Calculated with SCAN in VASP: lattice parameter a and density of states near the Fermi level for 12 crystals with the Heusler structure.

| crystal | a (Å) | DOS within 0.2 eV of the Fermi level (states/eV per atom) |
|---|---|---|
| Li2MgPb | 6.7351 | 0.2 |
| LiAl2Ni | 5.8229 | 0.2 |
| Li2LaIn | 7.0896 | 0.2 |
| Li2MgTl | 6.5991 | 0.3 |
| LiAl2Rh | 5.9657 | 0.3 |
| Ni2SiGe | 5.7040 | 0.3 |
| LiAl2Ir | 5.9694 | 0.4 |
| V2RuMo | 6.0280 | 0.4 |
| AlGaNi2 | 5.7069 | 0.4 |
| CdCo2Ge | 5.9707 | 0.6 |
| VFe2Si | 5.5700 | 0.7 |
| La2MgTl | 7.9024 | 0.9 |

Lattice parameter a and density of states near the Fermi level are not clearly related here. Similar lattice parameter a, different density of states near the Fermi level: LiAl2Rh at 5.9657 Å and 0.3 states/eV per atom, CdCo2Ge at 5.9707 Å and 0.6 states/eV per atom.